Using SIESTA with revPBE, we calculated the elastic constant C44 and elastic constant C13 of 9 crystals of three elements. The table summarizes the values.

| crystal | structure | C44 (GPa) | C13 (GPa) |
|---|---|---|---|
| TiNbC2 | P4/mmm | 183.8 | 108.9 |
| AlMoN2 | P-3m1 | 177.5 | 122.4 |
| Zr4HfN5 | I4/m | 115.9 | 104.1 |
| Al2PN | P-4m2 | 84.8 | 85.4 |
| Al3P2N | P3m1 | 44.8 | 48.9 |
| SnCO4 | I-4 | 26.2 | 36.8 |
| CdPbSe2 | R-3m | 23.6 | 35.0 |
| Pb2SeS | P3m1 | 22.1 | 14.8 |
| MgCd3Se4 | P3m1 | 12.4 | 27.9 |

In most cases, a higher elastic constant C44 goes together with a higher elastic constant C13. Comparing TiNbC2 with AlMoN2 shows an exception. The elastic constant C44 of TiNbC2 is higher (183.8 GPa against 177.5 GPa), while its elastic constant C13 is lower (108.9 GPa against 122.4 GPa). The mean elastic constant C44 is 19.4 GPa for the 3 crystals that contain selenium, and 105.5 GPa for all the others. The highest elastic constant C44 in the table belongs to TiNbC2 (183.8 GPa), and the lowest belongs to MgCd3Se4 (12.4 GPa).